**Calculated effective hole mass and band gap of crystals that contain indium**

The table below gives the effective hole mass and band gap of 11 crystals that contain indium, calculated with PBEsol in Quantum ESPRESSO 7.5. The calculations used crystal structures that had previously been relaxed with PBE. The mean atomic mass is simply derived from the formula and is not a calculated result.

```
crystal,hole mass (mₑ),mean atomic mass (u),band gap (eV)
GaInP2 (P-4m2),0.130,61.62,0.66
GaInP2 (R3m),0.126,61.62,0.45
Al3GaIn2N6 (P3m1),0.639,38.70,1.00
Al2Ga3InP6 (Pm),0.262,46.98,1.39
Al6GaInB4As12 (P1),0.162,53.70,0.44
YAl2InN4 (P3m1),0.648,39.21,1.35
InTlBrCl (P4mm),0.421,108.64,1.62
ScAl2InN4 (P1),0.995,33.72,2.16
ScInCu2O4 (P-31m),2.515,43.86,1.12
LiInTe2 (I4/mcm),0.431,94.24,0.40
InGaZnO4 (R3m),0.962,44.85,1.03
```

At 2.515 mₑ, the effective hole mass of ScInCu2O4 is the largest in the table. That of GaInP2 (R3m), at 0.126 mₑ, is the smallest. Crystals with a higher mean atomic mass tend, on the whole, to have a smaller effective hole mass. This does not hold for LiInTe2 and Al6GaInB4As12. The mean atomic mass of LiInTe2 is higher, at 94.24 u against 53.70 u, but its effective hole mass is larger, at 0.431 mₑ against 0.162 mₑ. Taking separately the 3 crystals that contain phosphorus, I find a mean effective hole mass of 0.173 mₑ, compared with 0.847 mₑ for the other crystals. As a rule, the band gaps from PBEsol fall below the measured values.